## Computed Fermi velocities for a set of crystals that contain tungsten

Listed here are 15 crystals that contain tungsten together with their Fermi velocities, as calculated in Quantum ESPRESSO 7.5 at the rSCAN level. All structures used here had previously been relaxed with r2SCAN. The mean atomic mass column is derived from the formula, not from the calculations.

| crystal | structure | mean atomic mass (u) | mean Fermi velocity (×10⁵ m/s) |
|---|---|---|---|
| PtIrRuW | Pmm2 | 168 | 3.55 |
| TiW | R-3m | 116 | 3.94 |
| CuIrWMo | Pmm2 | 134 | 4.25 |
| TaPtIrW | Pmm2 | 188 | 4.34 |
| V3W | Fm-3m | 84 | 4.44 |
| TiW | CsCl type | 116 | 4.53 |
| NbPtIrW | Pmm2 | 166 | 4.56 |
| TiRu2W | P4/mmm | 108 | 4.65 |
| WSi2 | fluorite | 80 | 4.83 |
| PtIrWMo | Pmm2 | 167 | 5.67 |
| Ta3W | Fm-3m | 182 | 6.29 |
| WMo | CsCl type | 140 | 6.55 |
| NbWMo | P3m1 | 124 | 8.03 |
| WMo | Cmmm | 140 | 8.14 |
| WSi2 | P6/mmm | 80 | 8.44 |

The highest Fermi velocity here belongs to WSi2 (P6/mmm) (8.44 ×10⁵ m/s), and the lowest to PtIrRuW (3.55 ×10⁵ m/s). No clear trend links the Fermi velocity to the mean atomic mass among these crystals.

A similar mean atomic mass does not guarantee a similar Fermi velocity: PtIrRuW and PtIrWMo have a mean atomic mass of 168 u and 167 u, but a Fermi velocity of 3.55 ×10⁵ m/s and 5.67 ×10⁵ m/s. The 5 crystals that contain molybdenum have a mean Fermi velocity of 6.53 ×10⁵ m/s. For the remainder the mean is 4.96 ×10⁵ m/s.